Results for single layers: effective electron mass and minimum direct gap

Using GPAW with r2SCAN, I calculated the effective electron mass and minimum direct gap of 6 single layers, as listed below. I used structures that had been relaxed beforehand with PBE+D3(BJ).

| crystal | electron mass (mₑ) | minimum direct gap (eV) |
|---|---|---|
| MoSeS | 0.542 | 1.77 |
| CuI | 0.408 | 2.53 |
| Zr2Se3S | 0.393 | 0.81 |
| PtS2 | 0.386 | 2.16 |
| InTe | 0.350 | 2.07 |
| GaInSe2 | 0.175 | 2.11 |

In terms of effective electron mass, MoSeS was at the top with 0.542 mₑ and GaInSe2 at the bottom with 0.175 mₑ. Plotting the effective electron mass against the minimum direct gap for these crystals gave no clear pattern.

Taking only the 3 crystals that contain sulfur, I got a mean effective electron mass of 0.440 mₑ. The others gave a mean of 0.311 mₑ. InTe and GaInSe2 had nearly the same minimum direct gap (2.07 eV and 2.11 eV) but clearly different effective electron mass: 0.350 mₑ against 0.175 mₑ.